Listed here are 9 crystals of space group R3m together with their volume per atom and minimum optical phonon frequency. All values were obtained from SevenNet-l3i5+D3(BJ) calculations carried out in SevenNet.

```
crystal     volume per atom (Å³)  min. optical phonon at Γ (cm⁻¹)
Cs2PbI3Cl3                 38.51                            12.42
AlIn3Sb2P2                 28.41                            23.65
Zn2PI                      24.71                            54.08
CeZrS2O2                   19.16                            79.91
In2O3                      13.76                            87.83
RbLiTaNbO6                 13.17                            46.66
HfSiC2                     13.05                            21.50
Ga2O3                      10.44                           121.20
Al2O3                       9.14                           220.41
```

Across the table, the minimum optical phonon frequency is usually lower where the volume per atom is larger. Compared with HfSiC2, Zn2PI has a larger volume per atom (24.71 Å³ versus 13.05 Å³) but a higher minimum optical phonon frequency (54.08 cm⁻¹ versus 21.50 cm⁻¹), contrary to the general pattern. A further exception is CeZrS2O2, whose volume per atom of 19.16 Å³ is larger than the 13.17 Å³ of RbLiTaNbO6, yet whose minimum optical phonon frequency of 79.91 cm⁻¹ is higher than that of RbLiTaNbO6 (46.66 cm⁻¹). For the 5 crystals that contain oxygen, the mean volume per atom comes to 13.13 Å³, whereas the other crystals average 26.17 Å³. Of the crystals listed, Cs2PbI3Cl3 has the largest volume per atom, at 38.51 Å³, and Al2O3 has the smallest, at 9.14 Å³. For the series Al2O3 9.14 Å³, Ga2O3 10.44 Å³, In2O3 13.76 Å³, whose members differ only in one element taken from successive periods of the same group, the volume per atom increases at every step.